Using SevenNet 0.13.0 with SevenNet-0, we obtained the elastic constant C11 and estimated Vickers hardness of 16 crystals of space group R3m, listed in the table below. Whether each of these crystals can actually be made is not settled by such calculations, and some are known only on paper.

```
crystal	C11 (GPa)	estimated Vickers hardness (GPa)
Si6GeSnC6	259.91	10.01
Si9Ge	156.48	6.91
GaBP2	151.71	5.76
Al5As3P2	131.09	5.40
Si8Ge5C	109.72	4.99
Al2Ga5As6P	107.21	4.40
Al4SbAs2P	107.43	3.98
Al2Ga5SbAs6	90.37	3.60
AlGa4SbAs4	87.79	3.40
In2AsP	83.53	3.36
Al3InSb2P2	87.70	3.11
GaIn6As7	69.46	2.67
Al2Ga5Sb4P3	73.25	2.56
AlGa2InSb4	60.10	2.16
GaIn6Sb7	55.09	1.91
In2SbP	54.40	1.78
```

The table shows a tendency for the elastic constant C11 to rise along with the estimated Vickers hardness. Al2Ga5As6P and Al4SbAs2P go against this tendency. Al2Ga5As6P has the higher estimated Vickers hardness (4.40 GPa against 3.98 GPa), yet its elastic constant C11, 107.21 GPa, is lower than that of Al4SbAs2P, 107.43 GPa. No crystal in the table exceeds the elastic constant C11 of Si6GeSnC6, and none falls below that of In2SbP.